Calculated volume per atom and density of crystals that contain tin

For this numerical experiment the volume per atom and density of 17 crystals that contain tin were calculated with SCAN, using VASP 6.6.1, and the results are collected in the following table. The mean atomic mass listed for each crystal follows from its formula alone and does not come from the calculations.

| crystal | structure | volume per atom (Å³) | density (g/cm³) | mean atomic mass (u) |
|---|---|---|---|---|
| Si13Sn | R3 | 20.8 | 2.75 | 34.56 |
| Si4Ge5Sn | Imm2 | 22.6 | 4.37 | 59.42 |
| Si3Sn2C | P3m1 | 20.9 | 4.41 | 55.61 |
| Si4Ge2SnC3 | I-4m2 | 15.2 | 4.50 | 41.23 |
| Si5Sn2Pb | P-42m | 25.5 | 4.77 | 73.13 |
| WSnO5 | I4mm | 18.4 | 4.92 | 54.65 |
| SiSnAs2 | I-42d | 24.2 | 5.08 | 74.16 |
| SiSnC2 | P-4m2 | 12.9 | 5.49 | 42.70 |
| SiGeSn2O8 | Immm | 10.3 | 6.28 | 38.84 |
| Ba2SnO4 | I4/mmm | 16.4 | 6.62 | 65.34 |
| Ge5Sn2Pb3 | I-4m2 | 30.6 | 6.64 | 122.22 |
| GeSn5N8 | F-43m | 12.6 | 7.30 | 55.59 |
| HgSnTeSe | Pmm2 | 28.5 | 7.66 | 131.47 |
| NiSn | NiAs type | 16.8 | 8.77 | 88.70 |
| NiAuSn4 | P4/mmm | 22.1 | 9.14 | 121.75 |
| ZrHfNi2Sn2 | R3m | 18.6 | 9.31 | 104.09 |
| In4Au3Sn2 | P-3m1 | 23.3 | 10.21 | 143.07 |

On the whole, the mean atomic mass is higher where the volume per atom is larger, even if not every pair of crystals follows this pattern. One pair that departs from this trend is Si13Sn and GeSn5N8. Although the volume per atom of Si13Sn is larger (20.8 Å³ compared with 12.6 Å³), its mean atomic mass of 34.56 u is lower than the 55.59 u found for GeSn5N8. A close match in volume per atom between WSnO5 and ZrHfNi2Sn2, 18.4 Å³ compared with 18.6 Å³, does not carry over to the mean atomic mass, which is 54.65 u for the former and 104.09 u for the latter.